I ran LDA calculations in VASP for 7 crystals with the half-Heusler structure, and the table gives the resulting maximum zone-centre phonon frequency without LO shift, volume per atom and minimum optical phonon frequency.

```
crystal  max. phonon at Γ, no LO shift (cm⁻¹)  volume per atom (Å³)  min. optical phonon at Γ (cm⁻¹)
NiRuSi                                 298.50                13.267                           227.99
HfPtSi                                 267.55                18.072                           188.07
TiPtGe                                 252.92                16.963                           202.52
HfRhSb                                 210.12                19.734                           165.62
HfPtGe                                 187.30                18.597                           176.31
HfPtSn                                 176.97                20.548                           157.07
LaPtBi                                 137.70                26.441                            92.46
```

LaPtBi had the largest volume per atom in the table (26.441 Å³), and NiRuSi had the smallest volume per atom (13.267 Å³). There were no exceptions here: the order by volume per atom was the order by minimum optical phonon frequency turned around. With only one element replaced by the next one down its group, the volume per atom went up each time (HfPtSi 18.072 Å³, HfPtGe 18.597 Å³, HfPtSn 20.548 Å³).